We calculated the bulk modulus and elastic constant C33 of 9 crystals that contain oxygen with MACE-MPA-0, using MACE 0.3.16, and the results are collected in the table. The mean atomic mass in the table is taken from the formula rather than from the calculations.

```
crystal    structure  bulk modulus (GPa)  C33 (GPa)  mean atomic mass (u)
SiO2        P4_12_12               17.39      49.56                 20.03
Al3InO6           R3              202.41     338.68                 29.18
MgCdGe2O6         R3              157.33     237.89                 37.80
Ni2CuTeO6         R3              167.26     264.97                 40.45
La2ZnSiO6        R-3              166.33     310.12                 46.73
CrBiO3           R32              145.42     154.77                 61.79
ScTaBO         P-6m2              241.36     359.59                 63.18
ErTaO4         I-4m2              167.34     210.26                 68.70
SrHfCO          P3m1              103.06     170.16                 73.53
```

No crystal in the table exceeds ScTaBO in bulk modulus, which reaches 241.36 GPa there, and none falls below SiO2, at 17.39 GPa. There is a tendency here: where the elastic constant C33 is higher, the bulk modulus is mostly higher as well. The tendency does not always hold. For La2ZnSiO6 the elastic constant C33 is 310.12 GPa, for ErTaO4 it is 210.26 GPa. The bulk modulus of La2ZnSiO6 is 166.33 GPa, which is lower than the 167.34 GPa of ErTaO4.